For 7 yttrium-doped crystals, the distance to the site's neighbours and change in volume per atom were calculated with PBE using VASP, and the results are collected in the following table.

\begin{tabular}{lrrrr}
\hline
crystal & crystal structure & defect & mean distance to neighbours (Å) & change in volume (\%) \\
\hline
SrIn2 & P6\_3/mmc & Y-doped, cell of 24 atoms & 3.596 & -1.94 \\
Ba3N & P6\_3/mcm & Y-doped, cell of 24 atoms & 2.193 & -2.98 \\
SrTiO3 & cubic perovskite & Y-doped, cell of 40 atoms & 2.701 & -0.61 \\
AlIn7N8 & Pm & Y-doped, cell of 32 atoms & 2.225 & 0.90 \\
Sc2GaIn3N6 & P4mm & Y-doped, cell of 48 atoms & 2.385 & 1.23 \\
BaSr2P2O8 & R-3m & Y-doped, cell of 26 atoms & 2.769 & 1.09 \\
Li & bcc & Y-doped, cell of 54 atoms & 3.193 & 1.08 \\
\hline
\end{tabular}

Judging from these values, distance to the site's neighbours and change in volume per atom are not related in any evident manner. Close in distance to the site's neighbours (2.193 Å and 2.225 Å), the crystals Y-doped Ba3N and Y-doped AlIn7N8 are far apart in change in volume per atom, at −2.98 % and 0.90 %.